# Results for crystals that contain nitrogen: mean nearest-neighbour distance and Fermi velocity

The mean nearest-neighbour distance and Fermi velocity of 8 crystals that contain nitrogen were obtained from PW91 calculations performed with VASP and are collected in the table.

```
crystal,structure,mean nearest-neighbour distance (Å),mean Fermi velocity (×10⁵ m/s)
ZrN,rock salt,2.299,10.1
NbN,rock salt,2.229,7.8
TaN,rock salt,2.213,9.8
HfN,zinc blende,2.126,7.3
Cu2IN,C2,2.064,3.2
NbN,wurtzite,2.001,3.1
TaN,wurtzite,1.982,3.0
VN,zinc blende,1.919,2.4
```

Crystals with a larger mean nearest-neighbour distance tend to have a higher Fermi velocity as well. A departure from this tendency is seen for NbN (rock salt) and TaN (rock salt). Although the mean nearest-neighbour distance of NbN (rock salt) (2.229 Å) is larger than that of TaN (rock salt) (2.213 Å), its Fermi velocity is lower, at 7.8 ×10⁵ m/s against 9.8 ×10⁵ m/s.